# Results for crystals of space group C2/m that contain oxygen: band gaps

For this report I calculated the band gaps of 8 crystals of space group C2/m that contain oxygen with PBE, using VASP, and the results are collected in the table. I added the mean atomic mass for comparison. It is taken from the formula and is not an output of the calculations.

```json
[
  {"crystal": "Li2AlO", "band gap (eV)": 0.00, "mean atomic mass (u)": 14},
  {"crystal": "Si3GeO8", "band gap (eV)": 3.56, "mean atomic mass (u)": 24},
  {"crystal": "SiGe3O8", "band gap (eV)": 1.90, "mean atomic mass (u)": 31},
  {"crystal": "Mg2CdO3", "band gap (eV)": 1.89, "mean atomic mass (u)": 35},
  {"crystal": "Zr2TiO6", "band gap (eV)": 2.35, "mean atomic mass (u)": 36},
  {"crystal": "TaAl2O5", "band gap (eV)": 0.36, "mean atomic mass (u)": 39},
  {"crystal": "CdSb2O4", "band gap (eV)": 2.11, "mean atomic mass (u)": 60},
  {"crystal": "Ge4Bi2O", "band gap (eV)": 0.00, "mean atomic mass (u)": 103}
]
```

The mean atomic mass and the band gap do not seem to be related in any clear way here.

I should mention that PBE usually gives band gaps that are smaller than the measured values.